Computed elastic constant C44, band gap and mean nearest-neighbour distance in a set of crystals that contain tellurium

The table below lists elastic constant C44, band gap and mean nearest-neighbour distance for 11 crystals that contain tellurium, calculated with r2SCAN+rVV10 in VASP.

```
crystal,C44 (GPa),band gap (eV),mean nearest-neighbour distance (Å)
InSiTe3 (P-31m),8,0.639,2.57
HgPbTe2 (P4/mmm),10,0.000,3.14
Tl2Te5 (I4/m),11,0.269,2.93
MoTeSe (R3m),15,0.824,2.60
WMoTe2S2 (P-6m2),18,0.000,2.57
HgCdTe2 (P4/mmm),18,0.000,3.03
MoTe2 (P6_3/mmc),18,0.867,2.72
WTe2 (P6_3/mmc),19,0.989,2.72
HgTe (zinc blende),20,0.000,2.83
PtTeSe (P3m1),31,0.000,2.61
Ge3Te2Se (P3m1),33,0.566,2.76
```

- The values of the elastic constant C44 and of the band gap appear unrelated in this table.
- Among these crystals the elastic constant C44 is highest for Ge3Te2Se (33 GPa) and lowest for InSiTe3 (8 GPa).
- Averaged over the 3 crystals that contain selenium, the elastic constant C44 is 26 GPa, against 15 GPa for the remaining crystals.